### Calculated ionisation energy, minimum direct gap and electron affinity for films that contain tin

This table lists ionisation energy, minimum direct gap and electron affinity for 6 films that contain tin, all calculated with PBE in CP2K. For the structures, we started from ones relaxed with LDA.

| crystal | crystal structure | film | ionisation energy (eV) | minimum direct gap (eV) | electron affinity (eV) |
|---|---|---|---|---|---|
| MgSnSeS(11-20) | R3m | 5.9 Å | 5.00 | 2.0 | 3.286 |
| MgSnTeS(11-20) | R3m | 6.1 Å | 4.78 | 1.7 | 3.350 |
| MgSnO3(0001) | R-3 | 13.9 Å | 5.95 | 3.3 | 2.778 |
| CdSnTe2(11-20) | R-3m | 4.3 Å | 4.83 | 1.3 | 4.028 |
| GeSn(10-10) | wurtzite | 7.4 Å, H-capped | 4.57 | 0.9 | 3.667 |
| Si2GeSn(100) | Pmma | 4.0 Å, H-capped | 4.70 | 1.2 | 3.465 |

- The range of electron affinity runs from 2.778 eV for MgSnO3(0001) up to 4.028 eV for CdSnTe2(11-20).
- Crystals with a larger minimum direct gap mostly have a smaller electron affinity.
- One exception is CdSnTe2(11-20) against GeSn(10-10): CdSnTe2(11-20) has the larger minimum direct gap (1.3 eV versus 0.9 eV), but its electron affinity is larger, 4.028 eV versus 3.667 eV.
- The 3 crystals that contain magnesium have a mean electron affinity of 3.138 eV, the rest 3.720 eV.